Listed below are the calculated density of states near the Fermi level, volume per atom and density of 19 crystals of space group P3m1 that contain nitrogen. The calculations were done with PBE in GPAW. The mean atomic mass is given for reference. It depends only on the formula and was not computed. Since PBE usually gives slightly larger volumes than measured, the densities it gives are slightly too low. Whether all of these crystals can be made is not something these calculations show, and some exist only on paper.

| crystal | mean atomic mass (u) | DOS within 0.2 eV of the Fermi level (states/eV per atom) | volume per atom (Å³) | density (g/cm³) |
|---|---|---|---|---|
| Ta2W3CN4 | 98.15 | 0.42 | 10.62 | 15.34 |
| ZrHfAlN3 | 56.45 | 0.17 | 10.92 | 8.59 |
| HfTiRuN3 | 61.57 | 0.44 | 10.41 | 9.82 |
| B2SbN | 39.35 | 0.24 | 12.11 | 5.39 |
| Nb2WCN2 | 68.28 | 0.19 | 10.79 | 10.51 |
| Ga3AsN2 | 52.02 | 0.13 | 15.56 | 5.55 |
| TaNb2CN2 | 67.80 | 0.42 | 11.09 | 10.15 |
| CrFeCN | 33.46 | 0.72 | 9.65 | 5.76 |
| Ta2V3CN4 | 58.28 | 0.38 | 9.79 | 9.88 |
| NiSnN2 | 51.35 | 0.61 | 13.08 | 6.52 |
| Ga2PN | 46.11 | 0.09 | 16.48 | 4.65 |
| NbCrCN | 42.73 | 0.24 | 9.73 | 7.29 |
| NbAlW3N5 | 74.14 | 0.40 | 10.21 | 12.06 |
| RuWN2 | 78.23 | 0.61 | 11.54 | 11.25 |
| TiNbW3N5 | 76.23 | 0.46 | 10.33 | 12.26 |
| ZrHfTiN3 | 59.93 | 0.35 | 11.18 | 8.90 |
| AlFeSbN | 54.65 | 0.57 | 16.07 | 5.65 |
| Nb2MoCN2 | 53.63 | 0.24 | 10.75 | 8.29 |
| HfTa3C2N2 | 96.67 | 0.46 | 11.72 | 13.70 |

In most cases, a higher mean atomic mass goes together with a higher density. The trend does not hold for Ga3AsN2 and NbCrCN. Although Ga3AsN2 has the higher mean atomic mass of the two (52.02 u against 42.73 u), its density is lower than that of NbCrCN (5.55 g/cm³ against 7.29 g/cm³). The atoms of Ga3AsN2 are heavier on average, yet it is less dense than NbCrCN. They occupy more space (15.56 Å³ against 9.73 Å³ per atom), and density is mean atomic mass over volume per atom. Of all entries, Ta2W3CN4 shows the highest density, at 15.34 g/cm³, while Ga2PN shows the lowest density, at 4.65 g/cm³. Averaged over the 5 crystals that contain tungsten, the density is 12.28 g/cm³. For the others, the mean is 7.87 g/cm³.